### A table of density and volume per atom for crystals that contain platinum

Using VASP with r2SCAN, the density and volume per atom were calculated for 9 crystals that contain platinum. The table below shows what came out. The mean atomic mass is not a result of the calculations. It follows directly from the chemical formula.

<table>
<tr><th>crystal</th><th>density (g/cm³)</th><th>volume per atom (Å³)</th><th>mean atomic mass (u)</th></tr>
<tr><td>PdPtBiI (P3m1)</td><td>11.2</td><td>23.6</td><td>159.3</td></tr>
<tr><td>ZnPtO2 (R-3m)</td><td>10.6</td><td>11.4</td><td>73.1</td></tr>
<tr><td>Ta3Nb3GaPt (R3)</td><td>13.1</td><td>17.3</td><td>135.8</td></tr>
<tr><td>CoNiPtSi6 (P3m1)</td><td>6.5</td><td>13.7</td><td>53.5</td></tr>
<tr><td>TaPt2Mo5 (P-4m2)</td><td>13.8</td><td>15.8</td><td>131.4</td></tr>
<tr><td>VPdPt (Fmm2)</td><td>13.6</td><td>14.3</td><td>117.5</td></tr>
<tr><td>Pt6Si2Ge (Cmmm)</td><td>15.1</td><td>15.9</td><td>144.4</td></tr>
<tr><td>AlPtMo6 (P-4m2)</td><td>10.8</td><td>15.4</td><td>99.7</td></tr>
<tr><td>Mg2Pt (P6_222)</td><td>7.2</td><td>18.7</td><td>81.2</td></tr>
</table>

There is a tendency in the table: where the volume per atom is larger, the mean atomic mass is usually higher as well. It is a tendency, not a strict law, so some crystals may not follow it. Mg2Pt does not follow this pattern. Its volume per atom of 18.7 Å³ is larger than the 15.8 Å³ of TaPt2Mo5, yet its mean atomic mass, 81.2 u, is lower than that of TaPt2Mo5 (131.4 u). The volume per atom spans a range from 11.4 Å³ for ZnPtO2 up to 23.6 Å³ for PdPtBiI. These are the smallest and largest values in the table.